Below are the lattice parameter a and Fermi velocity of 7 crystals with the antifluorite structure. All values were calculated with WC using GPAW 26.7.0.

```
crystal,a (Å),mean Fermi velocity (×10⁵ m/s)
Hg2C,5.96,4.65
Zn2Au,6.01,11.42
Al2Au,6.02,10.94
Ga2Au,6.11,11.25
In2Au,6.54,11.36
In2Si,6.65,9.15
In2Ge,6.76,9.07
```

Of the crystals in the table, Zn2Au has the highest Fermi velocity, at 11.42 ×10⁵ m/s, and Hg2C the lowest, at 4.65 ×10⁵ m/s. Put side by side, the Fermi velocity and lattice parameter a values show no clear pattern.